### Computed minimum direct gaps for crystals that contain lead

The following 12 crystals that contain lead are shown with minimum direct gaps. The calculations used PBE0@PBE and were run in GPAW. The structures were relaxed with r2SCAN before these calculations. The mean atomic mass comes from the chemical formula, not from the calculations.

| crystal | minimum direct gap (eV) | mean atomic mass (u) |
|---|---|---|
| CsPbCl3 (cubic perovskite) | 3.5 | 89.3 |
| ZrSnPb2O6 (Fm-3m) | 4.4 | 72.0 |
| Rb2GePbO4 (C2) | 4.7 | 64.3 |
| ZrAl2PbO6 (R32) | 5.1 | 44.8 |
| ZnPbSeS (Pmm2) | 2.7 | 95.9 |
| BaSrZrPbO6 (F-43m) | 4.9 | 61.9 |
| Sr2HfPbO6 (Fm-3m) | 5.0 | 65.7 |
| Cs2GePbO4 (C2) | 4.5 | 76.2 |
| Zr3SnPb2O9 (P4/mmm) | 3.8 | 63.4 |
| MgPbSeS (Pmm2) | 3.0 | 85.6 |
| Mg3SnPb2Se6 (C2/m) | 1.8 | 90.0 |
| PbSb2O6 (P-31m) | 4.4 | 60.7 |

The minimum direct gap is largest for ZrAl2PbO6 (5.1 eV) and smallest for Mg3SnPb2Se6 (1.8 eV). Where the mean atomic mass is higher, the minimum direct gap is mostly smaller. Not every pair fits. For Sr2HfPbO6 the mean atomic mass is 65.7 u, for PbSb2O6 it is 60.7 u, so Sr2HfPbO6 has the higher mean atomic mass. Its minimum direct gap, 5.0 eV, is still larger than that of PbSb2O6, 4.4 eV.